### Progress table: distance to the site's neighbours and maximum gap near the Fermi level of silicon-doped crystals

Below are the distance to the site's neighbours and maximum gap near the Fermi level for 11 silicon-doped crystals. I obtained every value from PBEsol calculations run in the unnamed code.

\begin{tabular}{lrrrr}
\hline
crystal & crystal structure & defect & mean distance to neighbours (Å) & max. gap near the Fermi level (eV) \\
\hline
Al3Ga2As5 & R3m & Si-doped, cell of 30 atoms & 2.408 & 0.557 \\
Al3Ga2Sb5 & C2 & Si-doped, cell of 30 atoms & 2.629 & 0.704 \\
AlGaAsP & Pm & Si-doped, cell of 48 atoms & 2.387 & 1.067 \\
Sc3Ga2InN6 & Cm & Si-doped, cell of 48 atoms & 2.006 & 1.349 \\
Al2GaInN4 & Cm & Si-doped, cell of 32 atoms & 1.801 & 1.371 \\
MgTe & wurtzite & Si-doped, cell of 36 atoms & 2.697 & 1.410 \\
NbGa2SbO8 & Cm & Si-doped, cell of 48 atoms & 1.827 & 1.829 \\
MgGa2GeN4 & I-4 & Si-doped, cell of 40 atoms & 1.778 & 1.968 \\
Ge3N4 & P31c & Si-doped, cell of 28 atoms & 1.755 & 2.333 \\
Al2PbO4 & Ama2 & Si-doped, cell of 42 atoms & 1.637 & 3.749 \\
RbKAl2F8 & Cmmm & Si-doped, cell of 24 atoms & 1.762 & 6.305 \\
\hline
\end{tabular}

Broadly, a crystal with a larger distance to the site's neighbours has a smaller maximum gap near the Fermi level in these results. I note an exception in Si-doped MgTe compared with Si-doped AlGaAsP: its distance to the site's neighbours is larger (2.697 Å versus 2.387 Å), while its maximum gap near the Fermi level is larger (1.410 eV versus 1.067 eV).